## Calculated mean nearest-neighbour distance and effective electron mass of sheets that contain selenium

For 8 sheets that contain selenium, mean nearest-neighbour distance and effective electron mass were calculated with r2SCAN+rVV10, using VASP 6.6.1.

| crystal | form | mean nearest-neighbour distance (Å) | electron mass (mₑ) |
|---|---|---|---|
| Mo2SeS3 | 2 layers | 2.4222 | 0.55 |
| PtSnSe2S2 | 2 layers | 2.4729 | 0.54 |
| MoSe2 | single layer | 2.5297 | 0.50 |
| WSeS | 2 layers | 2.4532 | 0.33 |
| Ge5Sn3Se4S4 | single layer | 2.4974 | 0.29 |
| InSe | 2 layers | 2.6453 | 0.17 |
| SnSe | single layer | 2.6956 | 0.17 |
| BiSbTeSe2 | 2 layers | 2.9023 | 0.11 |

Of all crystals here, BiSbTeSe2 has the largest mean nearest-neighbour distance and Mo2SeS3 the smallest. Crystals with a larger mean nearest-neighbour distance mostly have a smaller effective electron mass. An exception: PtSnSe2S2 has a larger mean nearest-neighbour distance than WSeS (2.4729 Å against 2.4532 Å), while its effective electron mass is larger (0.54 mₑ against 0.33 mₑ).